# Calculated density of states near the Fermi level and maximum zone-centre phonon frequency without LO shift of crystals of three elements

The table below holds the density of states near the Fermi level and maximum zone-centre phonon frequency without LO shift of 10 crystals of three elements. All values were calculated with PBEsol in GPAW.

| crystal | structure | DOS within 0.2 eV of the Fermi level (states/eV per atom) | max. phonon at Γ, no LO shift (cm⁻¹) |
|---|---|---|---|
| ZnHgAs | half-Heusler | 0.569 | 100.1 |
| CoRu2W | P4/mmm | 0.831 | 215.8 |
| TiCo2Ir | P4/mmm | 1.088 | 272.3 |
| HfTiGe2 | Amm2 | 0.454 | 274.5 |
| In2AsP | P-4m2 | 0.403 | 298.7 |
| BePt2Si | Heusler | 0.439 | 314.1 |
| Li2AuSn | F-43m | 0.250 | 349.8 |
| LiPd2Bi | P4/mmm | 0.420 | 385.8 |
| NiPdSi2 | P4mm | 0.284 | 391.7 |
| TaMoN2 | Imm2 | 0.341 | 590.5 |

As a tendency, crystals whose maximum zone-centre phonon frequency without LO shift is higher have a lower density of states near the Fermi level. A counterexample is TiCo2Ir, whose maximum zone-centre phonon frequency without LO shift of 272.3 cm⁻¹ is higher than the 100.1 cm⁻¹ of ZnHgAs, while its density of states near the Fermi level, 1.088 states/eV per atom, is higher than the 0.569 states/eV per atom found for ZnHgAs. Although the maximum zone-centre phonon frequency without LO shift of TiCo2Ir (272.3 cm⁻¹) is close to that of HfTiGe2 (274.5 cm⁻¹), their density of states near the Fermi level differs clearly: 1.088 states/eV per atom against 0.454 states/eV per atom. The maximum zone-centre phonon frequency without LO shift of TaMoN2, 590.5 cm⁻¹, is the highest in the table, and that of ZnHgAs, 100.1 cm⁻¹, is the lowest.